The table below lists the shear modulus and elastic constant C33 of 10 crystals of space group P4/mmm, calculated with SevenNet-l3i5 in SevenNet.

| crystal | shear modulus (GPa) | C33 (GPa) |
|---|---|---|
| BaTaNO2 | 113.65 | 379 |
| BaSrHf2O6 | 96.66 | 322 |
| Co2NiPt | 95.91 | 353 |
| Ba2HfVO6 | 85.76 | 298 |
| TiNbPb2O6 | 70.36 | 279 |
| ZrSn2PbO6 | 51.38 | 237 |
| Al4Co15 | 51.32 | 174 |
| NbTeF2 | 34.26 | 253 |
| Zn2SeS | 32.24 | 111 |
| La6ZnSiC2 | 25.24 | 110 |

Crystals with a higher elastic constant C33 mostly have a higher shear modulus as well, though not in every case. One exception: Co2NiPt has the higher elastic constant C33 (353 GPa against 322 GPa for BaSrHf2O6), yet its shear modulus (95.91 GPa) is lower than that of BaSrHf2O6 (96.66 GPa). The 3 crystals that contain barium have a mean shear modulus of 98.69 GPa. The others average 51.53 GPa.